### Calculated transverse speed of sound and elastic constant C33 for crystals of space group R3m

Using MACE 0.3.16 with MACE-MPA-0, we calculated the transverse speed of sound and elastic constant C33 of 8 crystals of space group R3m. The table summarises these values.

| crystal | transverse speed of sound (km/s) | C33 (GPa) |
|---|---|---|
| Fe2Co2Pt | 2.482 | 289 |
| BeHgS2 | 2.079 | 144 |
| GdTlTeSe | 1.588 | 50 |
| Fe2Co2Pd | 2.533 | 293 |
| GaInO3 | 3.224 | 245 |
| In4SbAsP2 | 2.018 | 90 |
| Al2NiAg | 2.374 | 201 |
| Mg2Zn2HgO5 | 2.408 | 200 |

There is a general tendency for the elastic constant C33 to be higher in crystals whose transverse speed of sound is higher. Compare GaInO3 with Fe2Co2Pt. Although the transverse speed of sound of GaInO3 (3.224 km/s) is higher than that of Fe2Co2Pt (2.482 km/s), the elastic constant C33 of GaInO3 (245 GPa) is lower than that of Fe2Co2Pt (289 GPa). Fe2Co2Pd has the highest elastic constant C33 of the table, 293 GPa. At the other end is GdTlTeSe, with 50 GPa. Calculations of this kind do not tell us whether all of these crystals can actually be made. Some of them exist only on paper.